## Computed density and volume per atom, crystals of space group Amm2

This table gives calculated density and volume per atom of 6 crystals of space group Amm2. The calculations were done with PET-OMAD-S in UPET 0.3.1.

```
crystal     density (g/cm³)  volume per atom (Å³)
LiB2C4                1.921                 9.461
Li8SiGeO8             2.836                 9.247
Zr2TiNbSi8            4.964                15.275
Ti3Nb                 5.840                16.813
Y3Mg3Ag2Hg            6.112                22.821
TaNbV4N6              8.567                 9.073
```

The largest volume per atom belongs to Y3Mg3Ag2Hg with 22.821 Å³, the smallest volume per atom to TaNbV4N6 with 9.073 Å³. Across these crystals, the density varies without a clear dependence on the volume per atom. Density is the mean atomic mass divided by the volume per atom. With mass in u and volume in Å³, multiplying by 1.6605 gives g/cm³. Li8SiGeO8 and TaNbV4N6 have nearly the same volume per atom (9.247 Å³ and 9.073 Å³) but clearly different densities (2.836 g/cm³ and 8.567 g/cm³).